## Computed band gap, ionisation energy and electron affinity for a set of films with (001) faces

The following table reports calculated band gap, ionisation energy and electron affinity for 12 films with (001) faces, obtained with LDA in VASP 6.6.1. All calculations were performed on structures that had previously been relaxed with r2SCAN.

```
crystal         crystal structure             film  band gap (eV)  ionisation energy (eV)  electron affinity (eV)
RbCl(001)               rock salt           10.0 Å          4.544                    6.23                   1.687
SrS(001)                rock salt           12.0 Å          2.331                    4.78                   2.445
CsAgCl2(001)                 Cmcm            5.5 Å          2.703                    5.74                   3.033
Na4ZnCdS4(001)               I222           21.8 Å          1.936                    5.04                   3.105
ThGeO4(001)                I4_1/a           14.3 Å          3.776                    7.07                   3.290
CaZnF4(001)                I4_1/a           11.0 Å          4.871                    8.63                   3.761
HfO2(001)                  P2_1/c           13.1 Å          3.638                    7.41                   3.768
SiGe(001)                    C2/c  9.6 Å, H-capped          0.455                    4.48                   4.029
CsI3(001)                    Pnma           10.1 Å          1.868                    6.09                   4.225
GaAs(001)                    Pa-3           10.4 Å          0.537                    5.00                   4.460
AuO(001)                     C2/c            5.1 Å          0.172                    6.50                   6.324
Ge2SnO6(001)                 C2/c            7.9 Å          0.996                    7.45                   6.458
```

For the majority of entries, a crystal whose electron affinity is larger than that of another has a smaller band gap. For CaZnF4(001) and SrS(001) the trend is reversed: CaZnF4(001) has the larger electron affinity of the two (3.761 eV against 2.445 eV), while its band gap is larger (4.871 eV against 2.331 eV). The largest electron affinity in the table belongs to Ge2SnO6(001) (6.458 eV) and the smallest electron affinity to RbCl(001) (1.687 eV).